The table below lists the outward shift of the neighbours and maximum gap near the Fermi level of 10 point defects in crystals that contain sulfur, all calculated with PBEsol in the unnamed code.

```
crystal     crystal structure                                                            defect  mean outward shift of neighbours (Å)  max. gap near the Fermi level (eV)
Pb7Se2S5                 C2/m                                      Se vacancy, cell of 27 atoms                                  −0.1                               0.247
Pb2SeS                   P2/m                        Pb vacancy (site 2 of 4), cell of 23 atoms                                   0.1                               0.331
Pb8Te4Se3S               C2/m                  S-on-Se antisite (site 1 of 2), cell of 32 atoms                                  −0.1                               0.426
ZnCd5Se3S3               P3m1                        Se vacancy (site 2 of 3), cell of 47 atoms                                  −0.5                               0.820
Ge2SeS                      –                               Se vacancy, sheet, cell of 31 atoms                                  −0.4                               0.832
Sb4Te3S3                    –  S-on-Sb antisite (next to 2 S and 4 Te), sheet, cell of 20 atoms                                   0.2                               0.991
Cd3SeS2                  P3m1                         S vacancy (site 1 of 2), cell of 53 atoms                                  −0.3                               1.016
Zn2Cd2SeS3                R3m                                S-on-Se antisite, cell of 32 atoms                                  −0.1                               1.123
ZnGa2S4                   I-4                                       S vacancy, cell of 34 atoms                                  −0.1                               2.224
CaSO4                  Pmn2_1                                       S vacancy, cell of 23 atoms                                  −0.3                               3.084
```

The S vacancy in CaSO4 has the largest maximum gap near the Fermi level in the table, at 3.084 eV. The smallest maximum gap near the Fermi level belongs to the Se vacancy in Pb7Se2S5, at 0.247 eV. There is no clear pattern linking the maximum gap near the Fermi level to the outward shift of the neighbours in these data.